The table below lists volume per atom and formation energy for 10 crystals of space group P-6m2, calculated with PBE+D3(BJ) in the unnamed code. The mean atomic mass needs no calculation, since it follows from the formula of each crystal.

| crystal | volume per atom (Å³) | mean atomic mass (u) | formation energy (eV/atom) |
|---|---|---|---|
| NbWO4 | 11.90 | 56.8 | -2.042 |
| NbMo3S8 | 17.61 | 53.1 | -1.044 |
| InS | 26.22 | 73.4 | -0.598 |
| NbSn3S8 | 21.04 | 58.8 | -0.464 |
| W2TeSe3 | 20.89 | 122.0 | -0.416 |
| NbSn3Se8 | 23.39 | 90.1 | -0.292 |
| TaMoN2Cl2 | 14.55 | 62.6 | -0.197 |
| NbSn3Te8 | 28.93 | 122.5 | -0.098 |
| ReMoP2Cl2 | 16.47 | 69.2 | 0.170 |
| B5SbN6 | 11.01 | 21.7 | 0.677 |

B5SbN6 has the highest formation energy here, at 0.677 eV/atom, and NbWO4 the lowest, at -2.042 eV/atom. Formation energy and mean atomic mass do not appear to be connected in any clear way here. Taking the 5 crystals that contain niobium separately, their mean formation energy comes to -0.788 eV/atom, while the others average -0.073 eV/atom. The series NbSn3S8 -0.464 eV/atom, NbSn3Se8 -0.292 eV/atom, NbSn3Te8 -0.098 eV/atom shows the formation energy increasing with each step down the group.